Listed in the table are the Fermi velocity and density of states near the Fermi level of 8 crystals of two elements, computed with PBE using the VASP code. The mean atomic mass, by contrast, is not a result of the calculations. It can be found from the formula.

| crystal | structure | mean Fermi velocity (×10⁵ m/s) | mean atomic mass (u) | DOS within 0.2 eV of the Fermi level (states/eV per atom) |
|---|---|---|---|---|
| TaPd | P4/nmm | 4.47 | 143.7 | 0.6 |
| CuAu | WC type | 11.10 | 130.3 | 0.3 |
| Fe2Pd | Fmmm | 3.32 | 72.7 | 0.9 |
| InCd3 | Cu3Au type | 12.90 | 113.0 | 0.4 |
| MgAg | R-3m | 11.28 | 66.1 | 0.3 |
| TiMo | P2_1/m | 3.14 | 71.9 | 1.2 |
| TaV | P2_1/m | 3.14 | 115.9 | 1.6 |
| LiMg3 | Fm-3m | 10.13 | 20.0 | 0.3 |

Crystals with a higher Fermi velocity tend to have a lower density of states near the Fermi level, although the trend is not strict. One exception is worth pointing out: InCd3 has a higher Fermi velocity than CuAu (12.90 ×10⁵ m/s against 11.10 ×10⁵ m/s), but its density of states near the Fermi level is higher, 0.4 states/eV per atom compared with 0.3 states/eV per atom.